Listed below are 7 crystals of space group Imm2 together with their density, formation energy, Poisson's ratio and transverse speed of sound. These quantities were computed with MACE-MPA-0, and the calculations were run in MACE.

```
crystal     density (g/cm³)  formation energy (eV/atom)  Poisson's ratio  transverse speed of sound (km/s)
Fe3NiB4               7.175                     −0.3209            0.256                              4.43
Hf2Ti2NbN5            9.469                     −1.6250            0.305                              3.52
Si2Ge3Sn              4.559                      0.0610            0.295                              2.59
Mg3TeSeS              3.074                     −1.1691            0.336                              2.37
Al2In3As5             4.766                     −0.3273            0.318                              2.31
MnCrTe2               6.429                     −0.1090            0.298                              1.86
CdHg2Se2S             6.616                     −0.3402            0.358                              1.40
```

Among the crystals in the table, Fe3NiB4 has the highest transverse speed of sound, at 4.43 km/s, and CdHg2Se2S has the lowest transverse speed of sound, at 1.40 km/s. A higher transverse speed of sound is, for the most part, accompanied by a lower Poisson's ratio. A counterexample is provided by Mg3TeSeS and MnCrTe2. With a transverse speed of sound of 2.37 km/s, Mg3TeSeS exceeds the 1.86 km/s of MnCrTe2 in this respect, yet its Poisson's ratio is higher: 0.336, as opposed to 0.298 for MnCrTe2.